For each of 6 point defects in crystals that contain oxygen the table gives substitution energy and gap between filled and empty levels from r2SCAN+rVV10 calculations run in VASP.

```
crystal     crystal structure                      defect  substitution energy (eV)  gap between filled and empty levels (eV)
CdH2O2                  P-3m1  Ca-doped, cell of 45 atoms                      −4.4                                      2.38
MgGeSn4O6                Pmm2   F-doped, cell of 24 atoms                      −0.6                                      0.00
PbO                    P6_3mc  Sb-doped, cell of 32 atoms                       0.7                                      0.00
CuSiO3                   Pmma  Ag-doped, cell of 40 atoms                       1.9                                      1.12
Mg2ZnSn5O8               Pmm2  Sb-doped, cell of 32 atoms                       3.7                                      0.00
MoO3                   P2_1/m  Bi-doped, cell of 32 atoms                       7.7                                      1.24
```

A plot of gap between filled and empty levels against substitution energy for these crystals would show scatter rather than a trend.